Each row of the table is one of 9 molybdenum-doped crystals. The columns give the density of states near the Fermi level and distance to the site's neighbours from r2SCAN+rVV10 calculations. The unnamed code was used for all of them.

```
crystal   crystal structure                      defect  DOS within 0.4 eV of the Fermi level (states/eV per atom)  mean distance to neighbours (Å)
SnO                  P4/nmm  Mo-doped, cell of 32 atoms                                                        0.1                           2.0856
CrRh3            Cu3Au type  Mo-doped, cell of 32 atoms                                                        1.0                           2.6755
Rh                      fcc  Mo-doped, cell of 27 atoms                                                        1.2                           2.6530
Ta2Nb2C3                R3m  Mo-doped, cell of 28 atoms                                                        0.3                           2.0915
VRu               CsCl type  Mo-doped, cell of 32 atoms                                                        1.2                           2.7417
Ti2O              CdI2 type  Mo-doped, cell of 27 atoms                                                        0.4                           2.2281
RuO2               P4_2/mnm  Mo-doped, cell of 24 atoms                                                        0.6                           1.9339
Rh3W               P6_3/mmc  Mo-doped, cell of 24 atoms                                                        0.7                           2.7009
Cr23C6                Fm-3m  Mo-doped, cell of 29 atoms                                                        0.8                           2.1577
```

The distance to the site's neighbours is largest for Mo-doped VRu (2.7417 Å). It is smallest for Mo-doped RuO2 (1.9339 Å). The density of states near the Fermi level and the distance to the site's neighbours tend to go together. A higher density of states near the Fermi level mostly comes with a larger distance to the site's neighbours. Compare Mo-doped Rh with Mo-doped Rh3W. The density of states near the Fermi level of Mo-doped Rh is higher, 1.2 states/eV per atom against 0.7 states/eV per atom. But the distance to the site's neighbours of Mo-doped Rh is smaller, 2.6530 Å against 2.7009 Å. Mo-doped RuO2 and Mo-doped Ta2Nb2C3 give another counterexample. Here Mo-doped RuO2 has a higher density of states near the Fermi level than Mo-doped Ta2Nb2C3, at 0.6 states/eV per atom versus 0.3 states/eV per atom. But the distance to the site's neighbours of Mo-doped RuO2 is smaller, at 1.9339 Å versus 2.0915 Å.